**A table of ionisation energy, electron affinity and band gap for films with (11-20) faces**

We calculated the ionisation energy, electron affinity and band gap of 7 films with (11-20) faces with PBE+D3(BJ), using VASP, and collected the results in the table. All structures had first been relaxed with a separate method, PBEsol.

| crystal | crystal structure | film | ionisation energy (eV) | electron affinity (eV) | band gap (eV) |
|---|---|---|---|---|---|
| Si3SnC4(11-20) | P3m1 | 8.0 Å | 5.02 | 4.463 | 0.55 |
| GeSn2C(11-20) | R3m | 7.8 Å | 4.22 | 4.050 | 0.17 |
| Ga3SbAs2(11-20) | P3m1 | 8.3 Å | 4.76 | 3.936 | 0.82 |
| CdZnS2(11-20) | P3m1 | 5.9 Å | 6.08 | 3.730 | 2.35 |
| GaCuTeS(11-20) | R3m | 4.0 Å | 5.34 | 3.642 | 1.70 |
| ZnCd2Te3(11-20) | P3m1 | 6.7 Å | 5.21 | 3.569 | 1.64 |
| MgZn3S4(11-20) | P3m1 | 9.6 Å | 6.12 | 3.316 | 2.81 |

There is a clear tendency in the table. Crystals whose ionisation energy is higher usually have a band gap that is larger. One pair that goes against it is Si3SnC4(11-20) (ionisation energy 5.02 eV, band gap 0.55 eV) and Ga3SbAs2(11-20) (ionisation energy 4.76 eV, band gap 0.82 eV). Si3SnC4(11-20) has the higher ionisation energy, yet its band gap is smaller.